# Results for crystals that contain copper, density, band gap and effective electron mass

The table lists density, band gap and effective electron mass for 11 crystals that contain copper, all calculated with rSCAN in GPAW 26.7.0.

```
crystal	structure	density (g/cm³)	band gap (eV)	electron mass (mₑ)
ScAlCu2O4	P-3m1	4.8	2.181	0.63
TaCu3Se4	P-43m	6.3	1.770	1.05
TaCu3S4	P-43m	5.0	2.079	1.20
CuI	zinc blende	5.7	1.599	0.18
Cu3SbS4	I-43m	5.1	0.536	0.18
ScGaCu2O4	P-3m1	5.4	1.333	0.48
AlGaCu2O4	P-3m1	5.7	1.619	0.55
GaInCu2O4	P-3m1	6.3	0.795	0.46
TaCu3Te4	P-43m	6.9	1.310	0.98
CuBr	zinc blende	5.2	0.853	0.18
AlInCu2O4	P-3m1	5.9	1.073	0.55
```

There is a general tendency for a larger band gap to come with a larger effective electron mass. Compared with AlInCu2O4, CuI has a larger band gap, 1.599 eV against 1.073 eV, and nevertheless a smaller effective electron mass, 0.18 mₑ against 0.55 mₑ. A pair worth recording: ScGaCu2O4 and TaCu3Te4, nearly matched in band gap (1.333 eV, 1.310 eV) but clearly apart in effective electron mass (0.48 mₑ, 0.98 mₑ).